This table holds calculated mean nearest-neighbour distance and density of 18 crystals that contain zinc. Method: PBEsol, program: GPAW. Mean atomic masses come from the formulas, not from the calculations.

```
crystal          structure  mean nearest-neighbour distance (Å)  density (g/cm³)  mean atomic mass (u)
ZnSiP2               I-42d                               2.2804            3.437                    39
ZnIn2S4               Ama2                               2.3894            4.298                    60
ZnCd2Br4F2          P4/mmm                               2.3349            4.425                    72
NaZnAs        half-Heusler                               2.7013            4.467                    54
ZnGa2Se4              Aem2                               2.4166            5.226                    74
ZnGeAs2              I-42d                               2.4398            5.326                    72
MgZn2          cubic Laves                               2.7103            5.408                    52
Zn2Cd2TeSe2S          P31m                               2.4806            5.471                    84
Zn4TeSe3             P-43m                               2.4732            5.490                    78
Zn2Cd2Te3S              Cm                               2.5428            5.662                    96
MgZnAgSi             F-43m                               2.7738            5.701                    56
Y3ZnAg2              P-3m1                               3.0395            6.717                    91
Li3Zn2Bi2             C2/m                               2.7188            6.851                    81
ZnCdHg2Te4           I-42m                               2.6997            6.956                   136
Zn5Ga3                R-3m                               2.6747            7.188                    67
Zn2Ga               I4/mmm                               2.7193            7.276                    67
LuMgZn2            Heusler                               2.8695            7.533                    83
Mn2Zn4FePt            Pmmm                               2.6076            9.883                    78
```

Crystals with a higher density mostly have a larger mean nearest-neighbour distance as well. The trend fails for Mn2Zn4FePt against MgZnAgSi. Density: 9.883 g/cm³ and 5.701 g/cm³. Mean nearest-neighbour distance: 2.6076 Å and 2.7738 Å. So Mn2Zn4FePt has the higher density, yet its mean nearest-neighbour distance is smaller. Mean nearest-neighbour distance ranges from 2.2804 Å for ZnSiP2 to 3.0395 Å for Y3ZnAg2.